### Density, mean nearest-neighbour distance and formation energy for crystals of four elements

We calculated the density, mean nearest-neighbour distance and formation energy of 8 crystals of four elements. The method was PBEsol, and the program was VASP. The results are in the table. No calculation was needed for the mean atomic mass. The formula fixed it.

\begin{tabular}{lrrrrr}
\hline
crystal & structure & density (g/cm³) & mean atomic mass (u) & mean nearest-neighbour distance (Å) & formation energy (eV/atom) \\
\hline
HfTiGe2O6 & Amm2 & 6.012 & 47 & 1.9009 & -2.39 \\
Hf4Ti4CN7 & Amm2 & 10.028 & 63 & 2.1530 & -1.85 \\
Zr2HfTi3N6 & Cm & 7.741 & 49 & 2.1543 & -1.92 \\
Sr2CuS2O & Immm & 4.466 & 53 & 2.3466 & -1.65 \\
AlTlAg2S4 & I-4 & 5.258 & 72 & 2.3632 & -0.45 \\
AlIn4SbP4 & I-4 & 4.716 & 73 & 2.4909 & -0.22 \\
ScHfTi2Si4 & Pm & 5.678 & 54 & 2.5100 & -0.86 \\
Ga2In2SbAs3 & P3m1 & 5.512 & 89 & 2.5657 & -0.14 \\
\hline
\end{tabular}

We saw a tendency in the table. Where the mean atomic mass was higher, the formation energy was mostly higher too. An exception appeared with Hf4Ti4CN7. Its mean atomic mass of 63 u exceeded the 53 u of Sr2CuS2O. Its formation energy of -1.85 eV/atom was nonetheless lower than that of Sr2CuS2O, which was -1.65 eV/atom. The 4 crystals that contain hafnium had a mean formation energy of -1.76 eV/atom. The others averaged -0.61 eV/atom.